Calculated electron affinity, minimum direct gap and ionisation energy of films that contain magnesium

This table covers 8 films that contain magnesium. For each, it gives the electron affinity, minimum direct gap and ionisation energy, calculated with HSE06@PBE in GPAW 26.7.0. The structures come from an earlier relaxation with r2SCAN.

```
crystal           crystal structure    film  electron affinity (eV)  minimum direct gap (eV)  ionisation energy (eV)
MgPbTeSe(11-20)                 R3m   8.5 Å                   3.291                      2.3                    5.43
MgAl2C2(10-11)                P-3m1  10.5 Å                   1.712                      2.5                    4.06
Mg3ZnCd2Te6(010)                 Cm   6.8 Å                   3.247                      2.6                    5.86
Ba2MgSO6(110)                 Fm-3m  11.0 Å                   3.219                      3.0                    6.22
MgCd2C3N6(010)                 C2/m   5.2 Å                   2.412                      3.4                    5.83
MgGeO3(001)                    Pnma   9.9 Å                   4.532                      3.6                    8.12
MgZn4S5(100)                   Imm2   7.6 Å                   3.170                      3.8                    6.95
NaMgF3(001)                    Pnma   5.4 Å                   1.752                      7.8                    9.57
```

For minimum direct gap, NaMgF3(001) stands at the top with 7.8 eV. MgPbTeSe(11-20) stands at the bottom with 2.3 eV. Crystals with a higher ionisation energy tend to have a larger minimum direct gap. An exception is MgPbTeSe(11-20). Its ionisation energy of 5.43 eV is higher than the 4.06 eV of MgAl2C2(10-11). Its minimum direct gap of 2.3 eV is smaller than the 2.5 eV of MgAl2C2(10-11).